We calculated the lattice parameter a and formation energy of 7 crystals of space group P4/mmm that contain silver with LDA, using Quantum ESPRESSO, and the results are collected in the following table. The mean atomic mass listed in the table follows from the composition and requires no calculation.

```
crystal     a (Å)  mean atomic mass (u)  formation energy (eV/atom)
In2AgAuPt4   4.06                   164                      −0.335
ZnIn2AgPt4   4.06                   148                      −0.420
In2CuAgPt4   4.02                   148                      −0.354
LiIn2AgPt4   4.02                   141                      −0.470
AlCuAgPt     3.89                    98                      −0.405
MnNiAg2      3.19                    82                       0.395
AlCuAg2      3.92                    77                      −0.077
```

Separating the 4 crystals that contain indium from the others gives mean values of the lattice parameter a of 4.04 Å and 3.67 Å, respectively. There is a tendency for the lattice parameter a to increase along with the mean atomic mass: crystals with a higher mean atomic mass mostly have a larger lattice parameter a. One departure from the trend involves AlCuAgPt and AlCuAg2: AlCuAgPt has the higher mean atomic mass of the two (98 u versus 77 u) but the smaller lattice parameter a (3.89 Å versus 3.92 Å).